This table collects calculated mean nearest-neighbour distance, density of states near the Fermi level and surface energy for 12 films that contain cobalt. The calculations were carried out in VASP with PBEsol.

<table>
<tr><th>crystal</th><th>crystal structure</th><th>film</th><th>mean nearest-neighbour distance (Å)</th><th>DOS within 0.2 eV of the Fermi level (states/eV per atom)</th><th>surface energy (J/m²)</th></tr>
<tr><td>CoB4(010)</td><td>Pnnm</td><td>10.6 Å</td><td>1.76</td><td>0.39</td><td>3.566</td></tr>
<tr><td>CoB(010)</td><td>Cmcm</td><td>3.6 Å</td><td>1.95</td><td>0.95</td><td>2.912</td></tr>
<tr><td>Co2P(001)</td><td>Pnma</td><td>13.1 Å</td><td>2.17</td><td>1.20</td><td>2.337</td></tr>
<tr><td>Co3Ni2Si10(001)</td><td>C2/m</td><td>8.0 Å</td><td>2.29</td><td>0.50</td><td>2.061</td></tr>
<tr><td>MnCo2Si(110)</td><td>Heusler</td><td>7.9 Å</td><td>2.35</td><td>0.70</td><td>2.488</td></tr>
<tr><td>CoRuSi2(110)</td><td>P4/mmm</td><td>8.1 Å</td><td>2.36</td><td>0.39</td><td>1.393</td></tr>
<tr><td>CoNi6(100)</td><td>C2/m</td><td>5.0 Å</td><td>2.38</td><td>1.52</td><td>2.613</td></tr>
<tr><td>CoCu2(100)</td><td>I4/mmm</td><td>6.1 Å</td><td>2.39</td><td>0.87</td><td>2.145</td></tr>
<tr><td>Fe4Co(110)</td><td>I4/m</td><td>13.3 Å</td><td>2.41</td><td>0.81</td><td>2.987</td></tr>
<tr><td>TiAl2Co(11-20)</td><td>R3m</td><td>7.1 Å</td><td>2.41</td><td>0.89</td><td>1.502</td></tr>
<tr><td>Al3CoNiCu(010)</td><td>Amm2</td><td>4.1 Å</td><td>2.46</td><td>0.58</td><td>1.754</td></tr>
<tr><td>InCo2Sb(100)</td><td>C2/m</td><td>12.1 Å</td><td>2.50</td><td>0.95</td><td>1.418</td></tr>
</table>

For the 3 crystals that contain silicon, the average density of states near the Fermi level comes to 0.53 states/eV per atom, against 0.91 states/eV per atom for the remaining crystals. For these crystals, the density of states near the Fermi level and the mean nearest-neighbour distance seem to vary independently of each other.